Table of density and elastic constant C13 for crystals of space group P6_3/mmc that contain silicon

These are my r2SCAN results from the unnamed code for 6 crystals of space group P6_3/mmc that contain silicon, listing the density and elastic constant C13 of each.

| crystal | density (g/cm³) | C13 (GPa) |
|---|---|---|
| Si | 2.3 | 35 |
| MnAl2Si | 4.2 | 57 |
| Ti3SiC2 | 4.5 | 104 |
| Zr2RuSi | 6.8 | 122 |
| V4SiC3 | 5.5 | 166 |
| Ta4SiC3 | 13.2 | 212 |

I get the highest density for Ta4SiC3, 13.2 g/cm³, and the lowest density for Si, 2.3 g/cm³. I see a tendency for a higher elastic constant C13 to come with a higher density, with a few entries that don't follow it. I'd point to V4SiC3 and Zr2RuSi as one exception. The elastic constant C13 is 166 GPa for V4SiC3 and 122 GPa for Zr2RuSi, while the density is 5.5 g/cm³ for V4SiC3 and 6.8 g/cm³ for Zr2RuSi, so the density of V4SiC3 is lower despite its higher elastic constant C13. I get a mean density of 7.7 g/cm³ for the 3 crystals that contain carbon and 4.4 g/cm³ for all others.